## Computed maximum zone-centre phonon frequency without LO shift and shear modulus for crystals that contain titanium

This table collects calculated maximum zone-centre phonon frequency without LO shift and shear modulus for 11 crystals that contain titanium, obtained with PBE in GPAW.

```
crystal                    max. phonon at Γ, no LO shift (cm⁻¹)  shear modulus (GPa)
TiTl2AgF6 (Fm-3m)                                           477                  2.7
TiTl2As2S6 (P-3)                                            352                 14.1
Ti2Co (antifluorite)                                        265                 14.5
TiSi (rock salt)                                            394                 22.2
Ti3AlGe (Pm-3m)                                             481                 39.2
TiNbGe4 (F222)                                              278                 86.6
SrTi2SnO6 (Fm-3m)                                           797                 96.6
Ba2ZrTiO6 (Fm-3m)                                           744                 98.5
CaTiO3 (cubic perovskite)                                   560                103.8
TiSiO4 (Cmmm)                                               827                143.0
ZrTiN2 (P4/mmm)                                             550                166.4
```

Crystals with a higher shear modulus tend to have a higher maximum zone-centre phonon frequency without LO shift. TiNbGe4 and TiTl2AgF6 are one exception to this tendency: TiNbGe4 has the higher shear modulus (86.6 GPa against 2.7 GPa), yet its maximum zone-centre phonon frequency without LO shift is lower (278 cm⁻¹ against 477 cm⁻¹). Another exception concerns ZrTiN2 and SrTi2SnO6. The shear modulus of ZrTiN2 is higher (166.4 GPa against 96.6 GPa), but its maximum zone-centre phonon frequency without LO shift is lower (550 cm⁻¹ against 797 cm⁻¹ for SrTi2SnO6). The 4 crystals that contain oxygen have a mean maximum zone-centre phonon frequency without LO shift of 732 cm⁻¹. The others have a mean maximum zone-centre phonon frequency without LO shift of 400 cm⁻¹. Of all entries, TiSiO4 has the highest maximum zone-centre phonon frequency without LO shift (827 cm⁻¹) and Ti2Co the lowest maximum zone-centre phonon frequency without LO shift (265 cm⁻¹).